## Calculated values: work function, mean nearest-neighbour distance and surface energy of films that contain germanium

All values in the table were calculated with PBE in the unnamed plane-wave code and give the work function, mean nearest-neighbour distance and surface energy of 9 films that contain germanium.

| crystal | crystal structure | film | work function (eV) | mean nearest-neighbour distance (Å) | surface energy (J/m²) |
|---|---|---|---|---|---|
| ZrTiSi3Ge(100) | C2 | 6.6 Å | 4.07 | 2.560 | 1.6 |
| Si3Ge4Sn2C(010) | Imm2 | 7.9 Å | 4.68 | 2.343 | 0.8 |
| NiRuGe2(100) | P2_1 | 4.8 Å | 4.47 | 2.429 | 1.3 |
| Si3Ge4SnPbC(010) | Cm | 7.8 Å | 4.23 | 2.273 | 0.5 |
| TiVSi2Ge2(110) | F222 | 8.4 Å | 4.10 | 2.507 | 1.9 |
| Si2Ge5C3(11-20) | R3m | 3.5 Å | 4.69 | 1.950 | 0.5 |
| Ge2PbC(11-20) | P-6m2 | 3.9 Å | 4.30 | 2.115 | 0.7 |
| Ti2NiIrGe2(100) | Pmn2_1 | 7.7 Å | 4.42 | 2.445 | 2.0 |
| Si4Ge5Pb(100) | I-4m2 | 4.1 Å | 4.24 | 2.457 | 0.6 |

A larger work function mostly goes with a smaller mean nearest-neighbour distance. Compared with Si3Ge4SnPbC(010), Ti2NiIrGe2(100) has the larger work function (4.42 eV against 4.23 eV), yet its mean nearest-neighbour distance is larger, at 2.445 Å against 2.273 Å. The same holds for Si3Ge4Sn2C(010) and Ge2PbC(11-20): although the work function of Si3Ge4Sn2C(010) (4.68 eV) is larger than that of Ge2PbC(11-20) (4.30 eV), the mean nearest-neighbour distance of Si3Ge4Sn2C(010) (2.343 Å) is larger than that of Ge2PbC(11-20) (2.115 Å).